This table brings together 8 crystals of three elements and reports their minimum direct gaps, which we compute with rSCAN in VASP 6.6.1. We take the geometries from an earlier relaxation with r2SCAN. We derive the mean atomic mass from the formula rather than from the calculations.

| crystal | structure | mean atomic mass (u) | minimum direct gap (eV) |
|---|---|---|---|
| GaPO4 | I-4 | 27 | 5.74 |
| TiGeO4 | P-42_1m | 31 | 1.89 |
| ZrTiO4 | Pmmm | 34 | 2.20 |
| Y2MgO4 | I4/mmm | 38 | 3.64 |
| TaNbO5 | Pm | 51 | 2.75 |
| ZnCdO2 | Cmmm | 52 | 0.44 |
| Ba3Ga2O6 | I4/mmm | 59 | 1.93 |
| BaWO4 | I4_1/a | 64 | 5.15 |

The mean atomic mass varies from crystal to crystal without any evident link to the minimum direct gap.